Calculated mean nearest-neighbour distance and net spin moment per atom of crystals that contain cadmium

We calculated the mean nearest-neighbour distance and net spin moment per atom of 6 crystals that contain cadmium with PBEsol+U, running VASP 6.6.1, and the values are set out in the table below.

```
crystal             mean nearest-neighbour distance (Å)  net moment per atom (μB)
MgCr4CdSe8 (F-43m)                               2.5591                      0.86
MnAlCdAgO4 (I-4)                                 1.9339                      0.63
GdCd (CsCl type)                                 3.2204                      3.87
CdCoF4 (Cmmm)                                    2.0559                      0.50
MnCdTe2 (P-4m2)                                  2.7710                      1.25
Cr2CdSe4 (spinel)                                2.5634                      0.86
```

As a tendency, the net spin moment per atom increased along with the mean nearest-neighbour distance across the table. An exception was found in CdCoF4 and MnAlCdAgO4. Although the mean nearest-neighbour distance was larger for CdCoF4 (2.0559 Å) than for MnAlCdAgO4 (1.9339 Å), the net spin moment per atom of CdCoF4 was smaller: 0.50 μB against 0.63 μB.